Below are 15 crystals of space group Cm with their Poisson's ratio, transverse speed of sound and shear modulus. The values come from calculations with MACE-MPA-0, run in MACE.

| crystal | Poisson's ratio | transverse speed of sound (km/s) | shear modulus (GPa) |
|---|---|---|---|
| Hf2Ti2NbN5 | 0.31 | 3.5 | 116 |
| ZrCrCN | 0.28 | 3.9 | 105 |
| Al4GaInN6 | 0.26 | 4.7 | 99 |
| Co8Si7Ge | 0.30 | 3.6 | 83 |
| Y2TaSbO8 | 0.24 | 3.4 | 71 |
| Al5Ni2Cu2Ir | 0.27 | 3.2 | 70 |
| Fe2Ni2Pt | 0.34 | 2.5 | 68 |
| Al6SbN5 | 0.28 | 3.7 | 50 |
| Si13Ge | 0.26 | 4.4 | 48 |
| Ta4Nb2O15 | 0.32 | 2.6 | 46 |
| Y2SiSnO7 | 0.33 | 2.9 | 37 |
| MnSiCO | 0.41 | 2.9 | 33 |
| Zn4Cd3CuO8 | 0.39 | 2.1 | 26 |
| Mg2ZnCdCu2O6 | 0.39 | 2.3 | 26 |
| CdCu2SnSeS3 | 0.34 | 2.0 | 20 |

- Most pairs of crystals follow one pattern. The one with the higher transverse speed of sound has the lower Poisson's ratio.
- Compare ZrCrCN and Y2TaSbO8. The transverse speed of sound is higher for ZrCrCN (3.9 km/s) than for Y2TaSbO8 (3.4 km/s). The Poisson's ratio is higher for ZrCrCN (0.28) than for Y2TaSbO8 (0.24).
- The transverse speed of sound is highest for Al4GaInN6 (4.7 km/s) and lowest for CdCu2SnSeS3 (2.0 km/s).